This table contains 17 films with (100) faces with their density of states near the Fermi level and work function, calculated with r2SCAN in the unnamed plane-wave code. All structures had been relaxed beforehand using PBEsol.

```json
[
  {"crystal": "Hf3Ge2(100)", "crystal structure": "P4/mbm", "film": "7.1 Å", "DOS within 0.2 eV of the Fermi level (states/eV per atom)": 1.00, "work function (eV)": 3.91},
  {"crystal": "CoAgSn2(100)", "crystal structure": "Pmn2_1", "film": "7.8 Å", "DOS within 0.2 eV of the Fermi level (states/eV per atom)": 0.61, "work function (eV)": 4.09},
  {"crystal": "ZrTi4N5(100)", "crystal structure": "C2/m", "film": "17.5 Å", "DOS within 0.2 eV of the Fermi level (states/eV per atom)": 0.37, "work function (eV)": 3.85},
  {"crystal": "LiSc(100)", "crystal structure": "P4/nmm", "film": "4.8 Å", "DOS within 0.2 eV of the Fermi level (states/eV per atom)": 1.03, "work function (eV)": 2.92},
  {"crystal": "Mn3Co3H2F10(100)", "crystal structure": "–", "film": "10 Å, H at the surface", "DOS within 0.2 eV of the Fermi level (states/eV per atom)": 0.25, "work function (eV)": 4.25},
  {"crystal": "Fe3Co4Ni6Pt2(100)", "crystal structure": "–", "film": "11 Å, Pt at the surface", "DOS within 0.2 eV of the Fermi level (states/eV per atom)": 0.92, "work function (eV)": 5.21},
  {"crystal": "Co3Pd2PtO6(100)", "crystal structure": "C2/m", "film": "4.9 Å", "DOS within 0.2 eV of the Fermi level (states/eV per atom)": 0.95, "work function (eV)": 4.95},
  {"crystal": "HfNiSi2(100)", "crystal structure": "Pmn2_1", "film": "5.7 Å", "DOS within 0.2 eV of the Fermi level (states/eV per atom)": 0.58, "work function (eV)": 4.27},
  {"crystal": "Ni3Sn(100)", "crystal structure": "Pmmn", "film": "4.2 Å", "DOS within 0.2 eV of the Fermi level (states/eV per atom)": 1.42, "work function (eV)": 4.71},
  {"crystal": "CuAuSn8(100)", "crystal structure": "C222", "film": "9.7 Å", "DOS within 0.2 eV of the Fermi level (states/eV per atom)": 0.45, "work function (eV)": 4.44},
  {"crystal": "Fe4Ni(100)", "crystal structure": "–", "film": "12 Å, Fe at the surface", "DOS within 0.2 eV of the Fermi level (states/eV per atom)": 0.60, "work function (eV)": 3.96},
  {"crystal": "ZnAl4Ni(100)", "crystal structure": "I422", "film": "6.0 Å", "DOS within 0.2 eV of the Fermi level (states/eV per atom)": 0.39, "work function (eV)": 4.44},
  {"crystal": "Fe2Co3NiPt(100)", "crystal structure": "–", "film": "10 Å, Pt at the surface", "DOS within 0.2 eV of the Fermi level (states/eV per atom)": 0.78, "work function (eV)": 5.08},
  {"crystal": "NiPtMo(100)", "crystal structure": "Imm2", "film": "6.7 Å", "DOS within 0.2 eV of the Fermi level (states/eV per atom)": 0.98, "work function (eV)": 4.78},
  {"crystal": "VReSi4(100)", "crystal structure": "C2/m", "film": "7.7 Å", "DOS within 0.2 eV of the Fermi level (states/eV per atom)": 0.56, "work function (eV)": 4.54},
  {"crystal": "Fe2Co4Ni(100)", "crystal structure": "–", "film": "10 Å, Co at the surface", "DOS within 0.2 eV of the Fermi level (states/eV per atom)": 0.79, "work function (eV)": 4.60},
  {"crystal": "NiGe(100)", "crystal structure": "Pnma", "film": "10.6 Å", "DOS within 0.2 eV of the Fermi level (states/eV per atom)": 0.41, "work function (eV)": 4.77}
]
```

Of all entries, Fe3Co4Ni6Pt2(100) has the largest work function, at 5.21 eV, and LiSc(100) the smallest, at 2.92 eV. There is no evident relation between work function and density of states near the Fermi level among these crystals. NiPtMo(100) and NiGe(100) have nearly the same work function (4.78 eV and 4.77 eV) but clearly different density of states near the Fermi level (0.98 states/eV per atom and 0.41 states/eV per atom).